Calculated volume per atom, density of states near the Fermi level and density of crystals that contain tantalum

For a first look at crystals that contain tantalum, the table shows the volume per atom, density of states near the Fermi level and density of 10 of them, as calculated with PBEsol in VASP 6.6.1.

| crystal | structure | volume per atom (Å³) | DOS within 0.2 eV of the Fermi level (states/eV per atom) | density (g/cm³) |
|---|---|---|---|---|
| ScTaSbP | P-6m2 | 19.24 | 0.392 | 8.17 |
| TaCr2WP4 | Amm2 | 13.44 | 0.441 | 9.15 |
| ScTa | P-3m1 | 19.94 | 1.223 | 9.41 |
| Ta4Ge2SnC3 | P3m1 | 16.84 | 0.500 | 10.09 |
| Ta2Ga3 | P4/m | 15.86 | 0.480 | 11.96 |
| TaMo3 | Cu3Au type | 16.20 | 1.521 | 12.01 |
| TaNbCo2Ru2 | Imm2 | 13.67 | 1.338 | 12.02 |
| ZrTa3C4 | C2/m | 11.34 | 0.295 | 12.48 |
| Ta3Mo3C2N | P3 | 12.78 | 0.422 | 12.55 |
| Ta3VC2 | P3m1 | 12.94 | 0.335 | 13.22 |

The highest density belongs to Ta3VC2 (13.22 g/cm³), and the lowest to ScTaSbP (8.17 g/cm³). There is a tendency here: a larger volume per atom usually goes along with a lower density. Here is one case that does not fit: the volume per atom is 16.20 Å³ for TaMo3 and 13.44 Å³ for TaCr2WP4, while the density is 12.01 g/cm³ for TaMo3 and 9.15 g/cm³ for TaCr2WP4, so TaMo3 has the higher density of the two. The atoms in TaMo3 weigh 117.20 u on average, while those in TaCr2WP4 weigh 74.08 u. This difference in mass is why TaMo3 is denser, even with its larger volume per atom.